This table holds calculated values for 8 indium-doped crystals that contain carbon. It gives their change in volume per atom and substitution energy. MACE-MPA-0 in MACE 0.3.16 was used.

```
crystal  crystal structure                      defect  change in volume (%)  substitution energy (eV)
CdSiTeC                R3m  In-doped, cell of 28 atoms                   0.0                     -0.83
ZrSiC2                 R3m  In-doped, cell of 28 atoms                   2.9                      0.34
Y3SnC                Pm-3m  In-doped, cell of 40 atoms                   0.1                      0.49
TaSiC2              P6_3mc  In-doped, cell of 32 atoms                   1.4                      1.76
SiC            zinc blende  In-doped, cell of 32 atoms                   3.0                      3.11
Si4SnC5               P3m1  In-doped, cell of 40 atoms                   0.0                      0.24
LiCdC12             P6/mmm  In-doped, cell of 56 atoms                  -5.2                      0.18
Si3C                    Pm  In-doped, cell of 24 atoms                   4.2                      0.71
```

Crystals with a higher substitution energy mostly have a larger change in volume per atom. The tendency does not hold for In-doped Y3SnC and In-doped ZrSiC2. The substitution energy of In-doped Y3SnC is higher (0.49 eV, against 0.34 eV for In-doped ZrSiC2). Its change in volume per atom is smaller (0.1 %, against 2.9 %). The largest value of the change in volume per atom is 4.2 %, for In-doped Si3C. The smallest is -5.2 %, for In-doped LiCdC12.